This table gives calculated values of the formation energy, maximum zone-centre phonon frequency without LO shift and minimum optical phonon frequency for 13 crystals that contain sodium. The calculations used MACE-MPA-0 as implemented in MACE.

| crystal | structure | formation energy (eV/atom) | max. phonon at Γ, no LO shift (cm⁻¹) | min. optical phonon at Γ (cm⁻¹) |
|---|---|---|---|---|
| NaInO | P4_222 | -0.82 | 405 | -237.04 |
| NaLiBi2O6 | Cmmm | -1.21 | 598 | -198.12 |
| Na2Li2SeO | R3m | -1.18 | 410 | -74.14 |
| CsNaCd8P6 | Pmmm | -0.13 | 256 | -69.23 |
| Na2IBrO6 | Cm | -0.93 | 810 | 21.70 |
| NaScTe2 | I4/mcm | -1.03 | 269 | 28.25 |
| Na4OsSN2 | P4/mmm | -0.32 | 450 | 29.83 |
| NaAg4Br5 | C2/m | -0.70 | 143 | 31.61 |
| NaHgAs3O6 | R3 | -1.21 | 772 | 37.94 |
| NaTa2AgO6 | R3 | -2.49 | 909 | 42.02 |
| CsNa2P | Heusler | -0.17 | 131 | 97.18 |
| Na3Y2ScO6 | C2/m | -2.93 | 484 | 112.83 |
| NaLiNb2O6 | R3 | -2.60 | 871 | 129.28 |

Crystals with a higher maximum zone-centre phonon frequency without LO shift tend to have a lower formation energy. One counterexample is Na2IBrO6, whose maximum zone-centre phonon frequency without LO shift of 810 cm⁻¹ is higher than that of Na3Y2ScO6 (484 cm⁻¹), although its formation energy, -0.93 eV/atom, is higher than the -2.93 eV/atom of Na3Y2ScO6. Likewise, the formation energy of Na4OsSN2 is higher than that of NaScTe2 (-0.32 eV/atom and -1.03 eV/atom), even though Na4OsSN2 has a higher maximum zone-centre phonon frequency without LO shift (450 cm⁻¹ and 269 cm⁻¹). Of the crystals in the table, CsNaCd8P6 has the highest formation energy at -0.13 eV/atom, and Na3Y2ScO6 has the lowest, at -2.93 eV/atom.

In the table of phonon frequencies, negative values stand for imaginary frequencies, which indicate that the structure is not stable in this form.